Crystals of space group I-42m: minimum direct gaps

This table gives calculated values of the minimum direct gaps for 12 crystals of space group I-42m. The calculations used PBE+D3(BJ) as implemented in GPAW 26.7.0. The geometries come from an earlier relaxation with PBEsol. Unlike the other columns, the mean atomic mass is not calculated but taken from the formula of each crystal.

| crystal | mean atomic mass (u) | minimum direct gap (eV) |
|---|---|---|
| Zn2GaCuS4 | 49.03 | 1.35 |
| Li2CdSnSe4 | 70.11 | 1.31 |
| KLi2AsO4 | 23.99 | 4.60 |
| Zn2InAgSe4 | 83.67 | 0.50 |
| MgZn3Se4 | 67.04 | 1.65 |
| MgZn3O4 | 35.56 | 1.37 |
| AlGa3P4 | 45.01 | 1.69 |
| KTl2AsO4 | 73.35 | 0.90 |
| Zn2InAgTe4 | 107.98 | 0.65 |
| Al4Sb3As | 68.52 | 1.08 |
| Na2CdSnS4 | 50.67 | 2.16 |
| Ga3InP4 | 55.99 | 1.48 |

The minimum direct gap ranges from 0.50 eV for Zn2InAgSe4 to 4.60 eV for KLi2AsO4. There is a tendency for the minimum direct gap to be smaller where the mean atomic mass is higher. One counterexample is MgZn3Se4, whose mean atomic mass of 67.04 u is higher than that of Zn2GaCuS4 (49.03 u), although its minimum direct gap, 1.65 eV, is larger than the 1.35 eV of Zn2GaCuS4.